Here are 6 films that contain bismuth. The columns show ionisation energy and electron affinity. These are calculated values. The method is PBE+D3(BJ), and the program is CP2K. The geometries were not relaxed in this step. They had been relaxed with PBEsol before.

| crystal | crystal structure | film | ionisation energy (eV) | electron affinity (eV) |
|---|---|---|---|---|
| BaNaBi(10-10) | P-62m | 22.3 Å | 2.6 | 2.3 |
| BaSrBiCl(110) | P4/mmm | 6.6 Å | 3.3 | 2.5 |
| Bi2SeO2(101) | I4/mmm | 7.4 Å | 4.7 | 3.0 |
| AlBiO3(11-20) | R-3 | 7.6 Å | 6.0 | 3.5 |
| CuBiTeO(100) | P4/nmm | 8.0 Å | 3.7 | 3.6 |
| AgBi2S3Br(010) | P2_1/m | 8.0 Å | 5.2 | 4.4 |

- The top value of the electron affinity belongs to AgBi2S3Br(010): 4.4 eV. The bottom value belongs to BaNaBi(10-10): 2.3 eV.
- Compare the ionisation energy with the electron affinity. Crystals with a higher ionisation energy mostly have a larger electron affinity too. This is a tendency, not a rule.
- Not every pair fits. Bi2SeO2(101) has the higher ionisation energy, 4.7 eV compared with 3.7 eV for CuBiTeO(100). Its electron affinity, 3.0 eV, is smaller than the 3.6 eV of CuBiTeO(100).